**Calculated minimum direct gap, ionisation energy and electron affinity for films with (010) faces**

This table records the minimum direct gap, ionisation energy and electron affinity obtained for 9 films with (010) faces. All values were calculated with PBEsol+D3 in SIESTA. The crystal structures had been relaxed with PBEsol before these calculations.

```
crystal          crystal structure    film  minimum direct gap (eV)  ionisation energy (eV)  electron affinity (eV)
Na2ZnSnO4(010)                C2/m   7.9 Å                      0.8                    4.22                    3.59
Si2GeN4(010)                P2_1/m   7.4 Å                      1.0                    5.76                    4.76
NaLiAl2Se4(010)             C222_1   9.6 Å                      1.2                    4.41                    3.27
Al5As4P(010)                    Cm   8.0 Å                      1.3                    5.34                    4.24
MgCd3S4(010)                P2_1/m   3.8 Å                      1.4                    5.45                    4.09
LiC(010)                      Immm  12.1 Å                      2.7                    6.12                    3.46
MgZnCd2S4(010)                  Cm   4.0 Å                      3.1                    6.40                    3.34
LiInF4(010)                   Pbcn  11.7 Å                      3.1                    9.25                    6.18
CaPbF4(010)                 P2_1/m   5.6 Å                      4.7                    6.18                    1.54
```

Crystals with a larger minimum direct gap mostly had a higher ionisation energy as well. Against this tendency, the ionisation energy of Al5As4P(010) (5.34 eV) was lower than that of Si2GeN4(010) (5.76 eV), even though its minimum direct gap was larger (1.3 eV against 1.0 eV). CaPbF4(010) had the largest minimum direct gap in the table (4.7 eV), and Na2ZnSnO4(010) had the smallest minimum direct gap (0.8 eV).